The values in the table below are the Debye temperature, Young's modulus and elastic constant C11 of 15 crystals that contain oxygen, calculated with SevenNet-0 using SevenNet. Calculations of this kind don't show whether all of these crystals can actually be made, and some of them exist only on paper.

```json
[
  {"crystal": "BaLaAlO4", "structure": "I4mm", "elastic Debye temperature (K)": 420.5, "Young's modulus (GPa)": 150.0, "C11 (GPa)": 199.19},
  {"crystal": "Sr6SnPbO2", "structure": "Fm-3m", "elastic Debye temperature (K)": 215.1, "Young's modulus (GPa)": 52.4, "C11 (GPa)": 65.67},
  {"crystal": "In6IrSn2O8", "structure": "Fm-3m", "elastic Debye temperature (K)": 218.6, "Young's modulus (GPa)": 56.2, "C11 (GPa)": 163.15},
  {"crystal": "Sr2TiMnO6", "structure": "Fm-3m", "elastic Debye temperature (K)": 570.9, "Young's modulus (GPa)": 202.4, "C11 (GPa)": 232.26},
  {"crystal": "Lu2Zr2O7", "structure": "Fd-3m", "elastic Debye temperature (K)": 473.0, "Young's modulus (GPa)": 216.7, "C11 (GPa)": 314.20},
  {"crystal": "SiGeO4", "structure": "I-4", "elastic Debye temperature (K)": 374.5, "Young's modulus (GPa)": 53.9, "C11 (GPa)": 65.68},
  {"crystal": "SmYO2F2", "structure": "R3m", "elastic Debye temperature (K)": 416.4, "Young's modulus (GPa)": 144.4, "C11 (GPa)": 200.46},
  {"crystal": "BaZrAl2O6", "structure": "P4/mmm", "elastic Debye temperature (K)": 608.1, "Young's modulus (GPa)": 245.9, "C11 (GPa)": 303.74},
  {"crystal": "Lu2Hf2O7", "structure": "Fd-3m", "elastic Debye temperature (K)": 442.9, "Young's modulus (GPa)": 241.2, "C11 (GPa)": 333.25},
  {"crystal": "LaLuAl2O6", "structure": "P4/mmm", "elastic Debye temperature (K)": 582.4, "Young's modulus (GPa)": 275.8, "C11 (GPa)": 333.18},
  {"crystal": "Ba3SiO", "structure": "Pm-3m", "elastic Debye temperature (K)": 189.2, "Young's modulus (GPa)": 40.6, "C11 (GPa)": 66.13},
  {"crystal": "Sr2Ti2P2OF2", "structure": "I4/mmm", "elastic Debye temperature (K)": 395.0, "Young's modulus (GPa)": 102.8, "C11 (GPa)": 205.33},
  {"crystal": "AlIn3O6", "structure": "R3", "elastic Debye temperature (K)": 458.9, "Young's modulus (GPa)": 169.8, "C11 (GPa)": 278.07},
  {"crystal": "LaTiAl2O6", "structure": "P-3m1", "elastic Debye temperature (K)": 523.9, "Young's modulus (GPa)": 162.0, "C11 (GPa)": 190.20},
  {"crystal": "Hf2TiP2O", "structure": "I4/mmm", "elastic Debye temperature (K)": 357.2, "Young's modulus (GPa)": 160.3, "C11 (GPa)": 229.43}
]
```

Of all the crystals in the table, LaLuAl2O6 has the highest Young's modulus, at 275.8 GPa, while Ba3SiO has the lowest, at 40.6 GPa. The elastic constant C11 and the Young's modulus broadly go together here, so that a higher elastic constant C11 usually comes with a higher Young's modulus. Sr2Ti2P2OF2 and LaTiAl2O6 go against the trend. With an elastic constant C11 of 205.33 GPa, Sr2Ti2P2OF2 lies above LaTiAl2O6 at 190.20 GPa, while its Young's modulus is lower, at 102.8 GPa against 162.0 GPa. If you separate out the 3 crystals that contain lutetium, their mean Young's modulus is 244.6 GPa, against 128.4 GPa for the remaining ones.